This table covers 11 crystals of four elements. The columns give minimum optical phonon frequency and volume per atom, calculated with SevenNet-0 in SevenNet.

```
crystal,structure,min. optical phonon at Γ (cm⁻¹),volume per atom (Å³)
TiGe2SnO6,P4/mmm,-284,12.5
AlInSbAs,Pm,46,29.6
TiSiSn2O8,Cmm2,128,10.9
Zr4Hf2CO5,P3m1,-29,12.4
ZrTiGe2O6,P4/mmm,-303,13.1
Cs2CuAsI6,Fm-3m,-68,39.1
Zn8Te3Se3S2,Pmm2,-102,22.0
CaScGaC2,P-4m2,-75,16.3
BaCdFeH6,F-43m,-461,11.0
YSc2Ga2N5,R3m,-100,11.4
Li4AuPd3Pb4,C222,18,21.5
```

Cs2CuAsI6 has the largest volume per atom in the table, 39.1 Å³. The smallest volume per atom belongs to TiSiSn2O8, with 10.9 Å³. The volume per atom varies without clear relation to the minimum optical phonon frequency. 4 crystals contain oxygen. Their mean volume per atom is 12.2 Å³. For the others it is 21.6 Å³. Negative entries in the phonon table are imaginary frequencies. They mean the structure cannot remain stable in the form used here.